### Calculated values of minimum direct gap, density, mean nearest-neighbour distance and effective electron mass across crystals that contain lithium

The table below lists the calculated minimum direct gap, density, mean nearest-neighbour distance and effective electron mass of 9 crystals that contain lithium. All values were obtained with PBEsol+D3(BJ) in SIESTA. These results do not indicate whether each crystal can be made in practice, and some of the structures exist only on paper.

\begin{tabular}{lrrrrr}
\hline
crystal & structure & minimum direct gap (eV) & density (g/cm³) & mean nearest-neighbour distance (Å) & electron mass (mₑ) \\
\hline
Li4SO & P-43m & 3.0 & 1.25 & 1.847 & 0.414 \\
K2LiBiCl6 & P4/mmm & 1.3 & 2.92 & 2.721 & 0.196 \\
Li8S3O & Pm-3m & 3.0 & 1.81 & 2.218 & 0.506 \\
Rb2LiBiCl6 & P4/mmm & 1.1 & 3.42 & 2.749 & 0.202 \\
KLiBi2O6 & R3 & 0.3 & 6.79 & 2.156 & 0.686 \\
CsLiSnN2 & P-4m2 & 0.9 & 5.09 & 2.300 & 0.216 \\
LiC & Immm & 3.0 & 1.44 & 1.720 & 0.523 \\
LiCuS & half-Heusler & 1.2 & 4.29 & 2.345 & 0.210 \\
Li2S & rutile & 2.6 & 1.48 & 2.298 & 0.467 \\
\hline
\end{tabular}

The largest effective electron mass in the table belongs to KLiBi2O6 (0.686 mₑ), and the smallest belongs to K2LiBiCl6 (0.196 mₑ). The effective electron mass and the mean nearest-neighbour distance largely run against each other, so a larger effective electron mass mostly comes with a smaller mean nearest-neighbour distance. The trend does not hold for Li8S3O and Li4SO. Although the effective electron mass of Li8S3O, 0.506 mₑ, is larger than that of Li4SO, 0.414 mₑ, its mean nearest-neighbour distance is larger, at 2.218 Å against 1.847 Å. The mean effective electron mass is 0.535 mₑ among the 3 crystals that contain oxygen and 0.302 mₑ among the rest.